We calculate the Poisson's ratio and volume per atom of 18 crystals that contain tellurium with SevenNet-l3i5 in SevenNet 0.13.0, and the table below gives the results.

| crystal | structure | Poisson's ratio | volume per atom (Å³) |
|---|---|---|---|
| Al3Ga5Te2Se2S4 | P1 | 0.306 | 27.1 |
| CrFeTe2 | Pmma | 0.226 | 20.4 |
| In2SnTe | I-42d | 0.411 | 38.6 |
| MnNiTe2 | R-3m | 0.366 | 19.8 |
| SnPbTeO2 | I4mm | 0.335 | 20.0 |
| Mg3CdCu2Te6 | Pm | 0.340 | 32.0 |
| Zn5Te4Se | I-4m2 | 0.316 | 28.3 |
| Cd4Te2SeS | P3m1 | 0.355 | 32.1 |
| Mg2Cd3Te4Se | Cm | 0.342 | 34.1 |
| Be2Cd3Te5 | R3m | 0.335 | 31.0 |
| Ga3Te2S | P-3m1 | 0.347 | 23.9 |
| MgZnCdTe3 | P3m1 | 0.330 | 33.5 |
| MgZnTeSe | Pmm2 | 0.323 | 28.6 |
| ZnCu2GeTeSe3 | P1 | 0.344 | 23.8 |
| GaCdBiTe | R3m | 0.347 | 35.0 |
| Sc2CdTe4 | I-4 | 0.332 | 37.7 |
| Zn2TeSe | P-4m2 | 0.324 | 26.5 |
| GaSbTe3 | Cc | 0.325 | 36.0 |

For these crystals, the Poisson's ratio tells us little about the volume per atom: the two show no clear relation. SnPbTeO2 and Mg3CdCu2Te6 have nearly the same Poisson's ratio (0.335 and 0.340), but clearly different values of volume per atom: 20.0 Å³ and 32.0 Å³.